The table below lists the density of states near the Fermi level and change in volume per atom of 9 point defects in crystals that contain titanium, all calculated with LDA in the unnamed plane-wave code.

```
crystal,crystal structure,defect,DOS within 0.4 eV of the Fermi level (states/eV per atom),change in volume (%)
TiTa3C3,R3m,"Sc-doped, cell of 28 atoms",0.368,0.6
Ti2Ag,I4/mmm,"Mg-doped, cell of 27 atoms",0.838,0.5
Ti2Se3S,P3m1,"Te-doped, cell of 24 atoms",0.330,1.8
Ti2Ga,P6_3/mmc,"In-doped, cell of 36 atoms",1.038,1.3
Ti,P6/mmm,"V-doped, cell of 36 atoms",1.113,-0.6
TiTaNbC3,P3m1,"Mo-doped, cell of 24 atoms",0.343,-0.7
TiMo3C2N2,P-3m1,25% P,0.374,4.5
Ti4VCrC4,C2/m,"B-doped, cell of 30 atoms",0.553,0.7
Ti3IrSi4,Pm,25% Bi,0.610,14.7
```

The density of states near the Fermi level and the change in volume per atom do not seem to be connected in any clear way here. Looking at the change in volume per atom, the two ends are Ti3IrSi4 with 25% Bi (14.7 %) and Mo-doped TiTaNbC3 (−0.7 %).